**Computed minimum optical phonon frequency and Poisson's ratio of elemental crystals**

We calculate the minimum optical phonon frequency and Poisson's ratio of 8 elemental crystals with PBE, using GPAW, and collect the results below.

```
crystal        min. optical phonon at Γ (cm⁻¹)  Poisson's ratio
Pd (hcp)                                  64.1           0.4037
Si (I4_1/amd)                            132.4           0.2848
Ge (I4_1/amd)                             69.2           0.2812
S (P3_221)                                57.3           0.2563
Si (Cmcm)                                 57.5           0.2460
Te (P3_121)                               82.2           0.2130
Si (Ia-3)                                155.3           0.2008
Ge (P4_32_12)                             49.4           0.1791
```

Across the table, the minimum optical phonon frequency and the Poisson's ratio vary without a clear connection. Pd tops the table in Poisson's ratio with 0.4037. Ge (P4_32_12) sits at the bottom with 0.1791.